Calculations with PBEsol, performed in GPAW 26.7.0, yield the mean nearest-neighbour distance and surface energy of the 11 films with (101) faces listed below.

| crystal | crystal structure | film | mean nearest-neighbour distance (Å) | surface energy (J/m²) |
|---|---|---|---|---|
| Co2B(101) | I4/mcm | 7.9 Å | 2.0544 | 3.1 |
| Al3Ru2(101) | I4/mmm | 12.0 Å | 2.5139 | 2.8 |
| Zr2Ni(101) | I4/mcm | 10.0 Å | 2.6056 | 2.0 |
| SrCo2Ge2(101) | I4/mmm | 7.5 Å | 2.3719 | 1.3 |
| LaCo2As2(101) | I4/mmm | 3.7 Å | 2.3760 | 1.2 |
| PtS(101) | P4_2/mmc | 9.0 Å | 2.2629 | 0.9 |
| PtGe4(101) | P4/nbm | 3.8 Å | 2.5026 | 0.7 |
| RhPb2(101) | I4/mcm | 6.6 Å | 2.7496 | 0.7 |
| BaMn2Sb2(101) | I4/mmm | 8.4 Å | 2.6680 | 0.6 |
| GaTlTe2(101) | I4/mcm | 10.5 Å | 2.7552 | 0.4 |
| InTlSe2(101) | I4/mcm | 5.2 Å | 2.7510 | 0.2 |

Crystals with a higher surface energy tend to have a smaller mean nearest-neighbour distance. A counterexample is provided by Al3Ru2(101) and PtS(101). The surface energy is 2.8 J/m² for Al3Ru2(101) and 0.9 J/m² for PtS(101), so that of Al3Ru2(101) is higher. The mean nearest-neighbour distance is 2.5139 Å for Al3Ru2(101) and 2.2629 Å for PtS(101), so that of Al3Ru2(101) is larger.